# Tabulated density of states near the Fermi level and work function for films with (010) faces

The density of states near the Fermi level and work function of 14 films with (010) faces were calculated with RPBE by means of SIESTA 5.4.2. The values are reported in the table below. All calculations were performed on structures that had been relaxed with PBE beforehand.

| crystal | crystal structure | film | DOS within 0.2 eV of the Fermi level (states/eV per atom) | work function (eV) |
|---|---|---|---|---|
| Pt2SiGe(010) | P2_1/m | 7.4 Å | 0.38 | 4.5 |
| NiPtGe2(010) | Pmn2_1 | 16.7 Å | 0.41 | 4.4 |
| CoNiSiGe(010) | P2_1/m | 4.9 Å | 0.62 | 4.3 |
| Ta2WMo2(010) | Cm | 9.1 Å | 0.85 | 4.1 |
| VNiPt(010) | Imm2 | 7.3 Å | 1.30 | 4.1 |
| Ta6CN5(010) | Amm2 | 4.6 Å | 1.04 | 4.0 |
| Ta3CN2(010) | Amm2 | 4.6 Å | 1.06 | 3.9 |
| Ni2SiGe(010) | Pmc2_1 | 11.5 Å | 0.50 | 3.9 |
| HfTiSi2(010) | – | 10 Å, Hf at the surface | 0.69 | 3.5 |
| ZrTiSi2(010) | Pmc2_1 | 15.5 Å | 0.64 | 3.3 |
| ScNb2VB4(010) | Amm2 | 5.0 Å | 0.81 | 3.3 |
| Zr2CoP(010) | P2_1/m | 5.5 Å | 0.99 | 2.9 |
| Cs2ZrAsP(010) | Immm | 5.3 Å | 1.02 | 2.4 |
| Ca2WN2(010) | C2/m | 7.8 Å | 0.40 | 2.3 |

For these crystals, knowledge of the work function gives no clear indication of the density of states near the Fermi level.